For 12 films with (10-10) faces I computed mean nearest-neighbour distance, density of states near the Fermi level and surface energy at the r2SCAN level in the unnamed code. The table gives the values.

<table>
<tr><th>crystal</th><th>crystal structure</th><th>film</th><th>mean nearest-neighbour distance (Å)</th><th>DOS within 0.2 eV of the Fermi level (states/eV per atom)</th><th>surface energy (J/m²)</th></tr>
<tr><td>ZrTa2N3(10-10)</td><td>P-62m</td><td>13.7 Å</td><td>2.09</td><td>0.34</td><td>3.02</td></tr>
<tr><td>V2AlC(10-10)</td><td>P6_3/mmc</td><td>12.5 Å</td><td>2.16</td><td>0.67</td><td>3.28</td></tr>
<tr><td>CoS(10-10)</td><td>NiAs type</td><td>14.3 Å</td><td>2.26</td><td>0.69</td><td>0.70</td></tr>
<tr><td>Ta2AlC(10-10)</td><td>P6_3/mmc</td><td>13.3 Å</td><td>2.31</td><td>0.43</td><td>3.18</td></tr>
<tr><td>NiCu(10-10)</td><td>R-3m</td><td>5.0 Å</td><td>2.41</td><td>1.23</td><td>2.28</td></tr>
<tr><td>TiS(10-10)</td><td>NiAs type</td><td>5.6 Å</td><td>2.42</td><td>0.54</td><td>0.95</td></tr>
<tr><td>BaCu4As2(10-10)</td><td>R-3m</td><td>3.6 Å</td><td>2.46</td><td>0.34</td><td>0.97</td></tr>
<tr><td>CaGa2(10-10)</td><td>P6_3/mmc</td><td>3.8 Å</td><td>2.64</td><td>0.60</td><td>1.05</td></tr>
<tr><td>Pd(10-10)</td><td>hcp</td><td>9.6 Å</td><td>2.69</td><td>1.66</td><td>1.48</td></tr>
<tr><td>AgPtBi2(10-10)</td><td>P-3m1</td><td>3.8 Å</td><td>2.78</td><td>0.25</td><td>0.46</td></tr>
<tr><td>AuSn(10-10)</td><td>NiAs type</td><td>11.3 Å</td><td>2.81</td><td>0.48</td><td>0.64</td></tr>
<tr><td>CaLi2(10-10)</td><td>P6_3/mmc</td><td>10.6 Å</td><td>3.22</td><td>0.70</td><td>0.53</td></tr>
</table>

The surface energy and the mean nearest-neighbour distance tend to move in opposite directions: a higher surface energy usually comes with a smaller mean nearest-neighbour distance. This does not hold for Pd(10-10) and CoS(10-10). Although Pd(10-10) has the higher surface energy (1.48 J/m² against 0.70 J/m²), its mean nearest-neighbour distance of 2.69 Å is larger than that of CoS(10-10), 2.26 Å. I find the largest mean nearest-neighbour distance for CaLi2(10-10) (3.22 Å) and the smallest for ZrTa2N3(10-10) (2.09 Å).